Table of defect formation energy, density of states near the Fermi level, maximum shift of a host atom and outward shift of the neighbours: point defects in crystals that contain nickel

Below are defect formation energy, density of states near the Fermi level, maximum shift of a host atom and outward shift of the neighbours of 14 point defects in crystals that contain nickel, all computed with PBE in the unnamed plane-wave code.

| crystal | crystal structure | defect | defect formation energy (eV) | DOS within 0.4 eV of the Fermi level (states/eV per atom) | max. shift of a host atom (Å) | mean outward shift of neighbours (Å) |
|---|---|---|---|---|---|---|
| FeNi6Os | C2/m | Fe-on-Os antisite, cell of 32 atoms | -0.69 | 1.22 | 0.02 | 0.00 |
| NiRu3 | P-6m2 | Ru-on-Ni antisite, +1% biaxial strain in the (0001) plane, cell of 36 atoms | 0.11 | 1.07 | 0.02 | 0.01 |
| TiNi | P2_1/m | Ni vacancy, −1.5% biaxial strain in the (010) plane, cell of 23 atoms | 1.20 | 1.06 | 0.10 | -0.02 |
| NiCu2 | I4/mmm | Ni-on-Cu antisite, cell of 27 atoms | -0.01 | 0.84 | 0.01 | -0.01 |
| Fe6Co5Ni | Pmmm | Co vacancy (site 2 of 3), cell of 23 atoms | 1.49 | 0.81 | 0.10 | -0.10 |
| Fe2CoNi5 | Pmmm | Fe-on-Co antisite, cell of 32 atoms | 0.06 | 0.79 | 0.02 | 0.01 |
| MnNi6Se8 | Fm-3m | Se vacancy (6-fold site), cell of 29 atoms | 1.58 | 0.77 | 0.08 | 0.05 |
| Hf6NiSb2 | P-62m | Hf vacancy (14-fold site), cell of 26 atoms | 2.78 | 0.74 | 0.16 | -0.15 |
| MnNiP | P-62m | Mn vacancy, cell of 26 atoms | 0.55 | 0.61 | 0.05 | -0.01 |
| Ni3Cu2AgSn2 | Cmmm | Sn vacancy (site 1 of 2), cell of 31 atoms | 1.79 | 0.56 | 0.39 | -0.10 |
| Al2CoNi | P4/mmm | Ni vacancy, cell of 31 atoms | 1.11 | 0.46 | 0.05 | -0.05 |
| Ni2Si | antifluorite | Si vacancy, cell of 23 atoms | 1.43 | 0.44 | 0.06 | -0.06 |
| Ni3PtSi4 | Pmc2_1 | Ni vacancy (site 1 of 3), cell of 31 atoms | 2.00 | 0.30 | 0.26 | -0.13 |
| CoNi3Si8 | R-3m | Si vacancy (site 2 of 4), cell of 35 atoms | 0.99 | 0.25 | 0.08 | 0.05 |

A larger outward shift of the neighbours tends to go with a lower defect formation energy. Compare the Se vacancy in MnNi6Se8 with the Ni-on-Cu antisite in NiCu2. With 0.05 Å, the Se vacancy in MnNi6Se8 has the larger outward shift of the neighbours (against -0.01 Å), yet its defect formation energy of 1.58 eV is higher than the -0.01 eV of the Ni-on-Cu antisite in NiCu2. The energies given are for neutral defects and for atoms exchanged with the pure elements.